Values of minimum direct gaps across crystals that contain zinc

Using FLEUR MaX-R8.1 at the WC level, we calculated the minimum direct gaps of 10 crystals that contain zinc. The table summarizes the results. All structures had been relaxed with r2SCAN prior to these calculations. The mean atomic mass is not a calculated result but follows from the chemical formula.

```
crystal        structure  mean atomic mass (u)  minimum direct gap (eV)
MgZnO2              P3m1                  30.4                    1.725
MgZn2O3            I-4m2                  33.8                    1.393
MgZn2O3           P6_3mc                  33.8                    1.321
CaZnO2             P-4m2                  34.4                    1.824
ZrZnN2              P3m1                  46.2                    2.645
LiZnAs      half-Heusler                  49.1                    0.561
Zn3HgSeS3           P3m1                  71.5                    0.699
Zn2TeS               R3m                  72.6                    0.228
Zn5TeSe4           I-4m2                  77.0                    0.888
ZnCd4HgTe6            Pm                 123.4                    0.281
```

A higher mean atomic mass mostly goes with a smaller minimum direct gap. Compared with MgZn2O3 (I-4m2), ZrZnN2 has a higher mean atomic mass, 46.2 u against 33.8 u, and nevertheless a larger minimum direct gap, 2.645 eV against 1.393 eV. The mean minimum direct gap is 0.466 eV among the 3 crystals that contain tellurium and 1.453 eV among the others.